## Calculated band gap and volume per atom for crystals of space group Imm2

This table gathers the band gap and volume per atom of 10 crystals of space group Imm2, all computed at the r2SCAN level with VASP.

```
crystal,band gap (eV),volume per atom (Å³)
Ga3Sb2P,0.49,25.7
In4Cu4Se5S3,0.18,23.3
Zn2HgS3,1.39,21.5
TiNbO4,0.00,18.2
Hf2GeC,0.00,15.3
AlIn2N3,0.94,13.7
Al3CoNi,0.00,12.9
Si2SnCO8,3.08,9.9
TaV3B4,0.00,9.6
Ga2B3AsN4,0.74,9.5
```

The spread in volume per atom is bounded by Ga2B3AsN4, at 9.5 Å³, and Ga3Sb2P, at 25.7 Å³. Knowing the band gap of one of these crystals says little about its volume per atom.